Ran 6 crystals of space group Pmma in GPAW 26.7.0 with PBEsol. The table lists the resulting mean nearest-neighbour distance, formation energy and maximum atomic spin moment. Mean atomic mass was taken from the chemical formula. No calculation involved.

```
crystal	mean nearest-neighbour distance (Å)	formation energy (eV/atom)	mean atomic mass (u)	max. spin moment of an atom (μB)
TaFePb2O6	2.101	-1.7577	74.72	3.6
TiCu	2.612	-0.0853	55.71	0.1
CoPt	2.586	-0.0624	127.01	1.9
Fe3Co	2.431	-0.0195	56.62	2.7
MnCrTe2	2.760	0.0231	90.53	3.5
Mn2Fe3Co3	2.411	0.0775	56.78	2.4
```

For formation energy, Mn2Fe3Co3 is at the top with 0.0775 eV/atom and TaFePb2O6 at the bottom with -1.7577 eV/atom. In this table, formation energy does not track mean nearest-neighbour distance in any visible way.